Calculated values, r2SCAN in GPAW: lattice parameter c, bulk modulus and volume per atom for 12 crystals of the NiAs type, one row per crystal.

| crystal | c (Å) | bulk modulus (GPa) | volume per atom (Å³) |
|---|---|---|---|
| LiBr | 6.45 | 28 | 20.701 |
| GeSn | 6.79 | 59 | 24.186 |
| SiGe | 5.86 | 82 | 17.847 |
| GaAs | 6.21 | 82 | 19.152 |
| BeSe | 5.55 | 91 | 14.852 |
| AlAs | 5.91 | 94 | 18.141 |
| PdTe | 5.74 | 105 | 21.704 |
| AlP | 5.73 | 113 | 16.050 |
| TaAs | 7.00 | 181 | 17.347 |
| HfC | 5.74 | 225 | 13.252 |
| AlN | 4.85 | 262 | 8.457 |
| TaC | 5.51 | 305 | 11.725 |

Where the volume per atom is larger, the bulk modulus is usually lower. The rule is not strict. Compare PdTe and SiGe. The volume per atom of PdTe is larger (21.704 Å³ against 17.847 Å³), and still its bulk modulus is higher (105 GPa against 82 GPa).